### Calculated maximum atomic spin moments of crystals of three elements

I have now computed maximum atomic spin moments for 16 crystals of three elements with revPBE, running GPAW 26.7.0, and the results are collected in the following table. All structures were relaxed beforehand with PBE, and I kept them fixed for the calculations reported here. Unlike the other columns, the mean atomic mass needs no calculation beyond the formula.

\begin{tabular}{lrr}
\hline
crystal & mean atomic mass (u) & max. spin moment of an atom (μB) \\
\hline
V8CoNi3 (Pm-3m) & 53.55 & 0.4 \\
Zr2TiGe (Heusler) & 75.74 & 0.8 \\
InCo2Sb (P-6m2) & 88.61 & 0.9 \\
Fe3CoB4 (Pm) & 33.71 & 1.3 \\
Nb3VN4 (Pm-3m) & 48.21 & 1.3 \\
MnCrP2 (P-3m1) & 42.22 & 1.6 \\
MnAl2Co (P4/mmm) & 41.96 & 1.7 \\
Co2AgIr (P3m1) & 104.49 & 1.8 \\
VBO3 (R-3c) & 21.95 & 1.9 \\
CdCo2O3 (P3m1) & 46.38 & 2.5 \\
Cr2CuS4 (P2/m) & 42.25 & 2.6 \\
Cr2CuS4 (spinel) & 42.25 & 2.6 \\
Fe2CoPd (P-6m2) & 69.26 & 2.7 \\
Fe3Co3Pt2 (P-4m2) & 91.81 & 2.8 \\
NaCrSe2 (R-3m) & 58.23 & 2.8 \\
MnAlAu2 (Heusler) & 118.97 & 3.7 \\
\hline
\end{tabular}

Of the crystals in the table, MnAlAu2 has the largest maximum atomic spin moment (3.7 μB) and V8CoNi3 the smallest maximum atomic spin moment (0.4 μB). Knowing the maximum atomic spin moment of a crystal here tells me little about its mean atomic mass. Averaged over the 3 crystals that contain vanadium, the maximum atomic spin moment is 1.2 μB. For the rest it is 2.1 μB.